**Calculated density and volume per atom of crystals of two elements**

I calculated the density and volume per atom of 7 crystals of two elements with PBE in the unnamed plane-wave code and list the results in the table below. Note on the mass column: these values follow from the formulas and were not computed.

| crystal | structure | mean atomic mass (u) | density (g/cm³) | volume per atom (Å³) |
|---|---|---|---|---|
| CuH3 | Fm-3m | 17 | 5.2 | 5.35 |
| WB5 | P6/mmm | 40 | 8.2 | 8.05 |
| Zr2W | P-6m2 | 122 | 10.0 | 20.29 |
| BiN | zinc blende | 111 | 8.7 | 21.39 |
| TaSi3 | F-43m | 66 | 6.0 | 18.26 |
| K2S | antifluorite | 37 | 1.8 | 34.61 |
| Hf3Rh | Cu3Au type | 160 | 13.4 | 19.84 |

I observe a tendency for the mean atomic mass to increase along with the density, with some exceptions. An exception is found for CuH3 and K2S: the density of CuH3 is higher (5.2 g/cm³ against 1.8 g/cm³), yet its mean atomic mass is lower (17 u against 37 u).

I find K2S less dense than CuH3 despite its heavier atoms. The reason is the volume per atom, 34.61 Å³ for K2S against 5.35 Å³ for CuH3, since density is the mean atomic mass divided by that volume. The density ranges from 1.8 g/cm³ for K2S to 13.4 g/cm³ for Hf3Rh.